Below are the effective hole mass and band gap of 13 crystals that contain sulfur. They come from r2SCAN+rVV10 calculations in VASP. All geometries had been optimized with PBE+D3(BJ) before this work. Unlike the other columns, the mean atomic mass needs no calculation. The formula gives it.

```
crystal,structure,mean atomic mass (u),hole mass (mₑ),band gap (eV)
Al2SeS,P6_3mc,41,0.529,1.5
GaInS2,P6_3mc,62,0.356,1.4
Sb2TeSeS,R3m,96,0.175,0.5
ZrPtSe2S2,Pm,85,0.696,0.5
Bi2Sb2Te2Se3S,Cm,119,0.164,0.7
Sn3Se5S,P3m1,87,0.586,0.7
Mo2TeSeS2,Pm,77,0.967,0.7
MgSnS2,I4mm,52,0.342,1.5
Ga2InSe2S,Cm,74,0.286,1.2
TiSn2Se3S3,P3m1,69,0.240,0.5
GaIn3Se2S2,P3m1,80,0.266,1.0
Hf2SnS6,C2/m,74,0.664,1.0
Ga6Se5S,Cm,70,0.283,1.3
```

The effective hole mass is largest for Mo2TeSeS2, at 0.967 mₑ, and smallest for Bi2Sb2Te2Se3S, at 0.164 mₑ. The mean atomic mass does not follow the effective hole mass in any clear way here. Whether every crystal here can be made is not settled by these calculations. Some are hypothetical.